### Table of electron affinity and band gap for films with (11-20) faces

The table below lists the electron affinity and band gap of 16 films with (11-20) faces, all calculated with HSE06 in VASP. Before these calculations, all structures were relaxed with r2SCAN.

| crystal | crystal structure | film | electron affinity (eV) | band gap (eV) |
|---|---|---|---|---|
| Al5As3P2(11-20) | R3m | 5.9 Å | 4.9 | 1.002 |
| LiSbO3(11-20) | R-3 | 5.2 Å | 4.6 | 3.639 |
| Al3SbAs2(11-20) | P3m1 | 10.3 Å | 4.2 | 1.237 |
| MgHg2Te2S(11-20) | P3m1 | 8.9 Å | 4.1 | 1.849 |
| Al2In2P3N(11-20) | P3m1 | 5.8 Å | 4.0 | 1.897 |
| Ga4BSb2As3(11-20) | R3m | 8.0 Å | 4.0 | 1.112 |
| Al4Sb3As(11-20) | R3m | 8.5 Å | 3.9 | 1.484 |
| Cd2TeS(11-20) | R3m | 8.7 Å | 3.8 | 2.248 |
| GaInSb2(11-20) | R3m | 4.5 Å | 3.6 | 1.668 |
| ScInO3(11-20) | R3m | 5.1 Å | 3.5 | 3.354 |
| GaIn2Sb2As(11-20) | P3m1 | 4.4 Å | 3.5 | 1.826 |
| Mg2Cd3Te5(11-20) | R3m | 9.2 Å | 3.5 | 2.561 |
| SrAlSnH(11-20) | P3m1 | 8.9 Å | 3.3 | 0.787 |
| Zn2TeSe(11-20) | R3m | 8.3 Å | 3.3 | 2.680 |
| SrCuSb(11-20) | P6_3/mmc | 6.7 Å | 3.2 | 0.984 |
| BaAgAs(11-20) | P6_3/mmc | 9.1 Å | 2.7 | 0.971 |

The band gap ranges from 0.787 eV for SrAlSnH(11-20) up to 3.639 eV for LiSbO3(11-20). No clear trend links the band gap to the electron affinity in the data shown here. The 6 crystals that contain arsenic have a mean band gap of 1.272 eV, while the others average 2.167 eV.